This table holds mean nearest-neighbour distance and heat capacity at 300 K for 9 crystals of two elements. The calculations used PBEsol as implemented in VASP 6.6.1.

```
crystal               mean nearest-neighbour distance (Å)  isobaric heat capacity at 300 K (J/(K·mol of atoms))
Al2S3 (R-3c)                                        2.371                                                    22
Ge5Sn (I-4m2)                                       2.502                                                    23
Si5Sn (P3m1)                                        2.384                                                    21
Hf3Ge (Pm-3n)                                       2.761                                                    25
CuAu (P4/mmm)                                       2.672                                                    25
SrBi3 (Cu3Au type)                                  3.526                                                    26
AlN (P4_2/mnm)                                      1.867                                                    15
WC (WC type)                                        2.193                                                    18
Al2Pt (antifluorite)                                2.553                                                    23
```

Of all crystals here, SrBi3 has the largest mean nearest-neighbour distance (3.526 Å) and AlN the smallest mean nearest-neighbour distance (1.867 Å). Where the mean nearest-neighbour distance is larger, the heat capacity at 300 K is usually higher too. The trend fails for Si5Sn and Al2S3. Si5Sn has the larger mean nearest-neighbour distance of the two, 2.384 Å against 2.371 Å. Still, its heat capacity at 300 K is lower, at 21 J/(K·mol of atoms) against 22 J/(K·mol of atoms).